## Computed density, mean nearest-neighbour distance, bulk modulus and shear modulus of elemental crystals

The table lists density, mean nearest-neighbour distance, bulk modulus and shear modulus for 8 elemental crystals, calculated at the LAK level with VASP.

| crystal | structure | density (g/cm³) | mean nearest-neighbour distance (Å) | bulk modulus (GPa) | shear modulus (GPa) |
|---|---|---|---|---|---|
| Si | diamond | 2.29 | 2.365 | 97.38 | 75.1 |
| Cr | bcc | 7.36 | 2.479 | 261.56 | 132.8 |
| Ni | fcc | 8.74 | 2.508 | 203.28 | 107.5 |
| Co | fcc | 8.46 | 2.538 | 183.99 | 94.6 |
| Ru | fcc | 11.87 | 2.714 | 279.37 | 164.6 |
| Rh | fcc | 11.79 | 2.737 | 222.33 | 134.8 |
| Ir | fcc | 21.83 | 2.745 | 323.13 | 216.4 |
| Ti | fcc | 4.37 | 2.953 | 107.98 | 43.2 |

The bulk modulus ranges from 97.38 GPa for Si to 323.13 GPa for Ir. Where the bulk modulus is higher, the shear modulus is mostly higher too. Cr and Rh go against this tendency: Cr has the higher bulk modulus (261.56 GPa against 222.33 GPa), yet its shear modulus is lower (132.8 GPa against 134.8 GPa).